The table below lists the mean nearest-neighbour distance and formation energy of 11 crystals of three elements, calculated with PBE in VASP 6.6.1.

| crystal | structure | mean nearest-neighbour distance (Å) | formation energy (eV/atom) |
|---|---|---|---|
| TiMnO4 | Cmmm | 1.92 | −2.35 |
| AuPO2 | R-3m | 2.10 | −0.29 |
| ScInN2 | C2 | 2.27 | −0.75 |
| Hf2SiC | Pmmn | 2.35 | −0.67 |
| Pt8Si7Ge | Pm | 2.44 | −0.64 |
| Al5AgSe8 | F-43m | 2.51 | −0.74 |
| Zn3Te2Se | Imm2 | 2.55 | −0.53 |
| Pt3Bi2Se2 | I2_13 | 2.57 | −0.31 |
| ZrNbCu2 | Pmma | 2.61 | 0.04 |
| NaFe4Sb12 | Im-3 | 2.61 | −0.08 |
| Li6In5Sn | P3m1 | 2.95 | −0.24 |

Of the crystals in the table, Li6In5Sn has the largest mean nearest-neighbour distance, at 2.95 Å, and TiMnO4 has the smallest, at 1.92 Å. As a rule, though with exceptions, a crystal whose formation energy is higher also has a larger mean nearest-neighbour distance. Not every pair follows it, however. For AuPO2 the formation energy is −0.29 eV/atom and for Al5AgSe8 it is −0.74 eV/atom, so AuPO2 has the higher formation energy, but its mean nearest-neighbour distance of 2.10 Å is smaller than the 2.51 Å found for Al5AgSe8.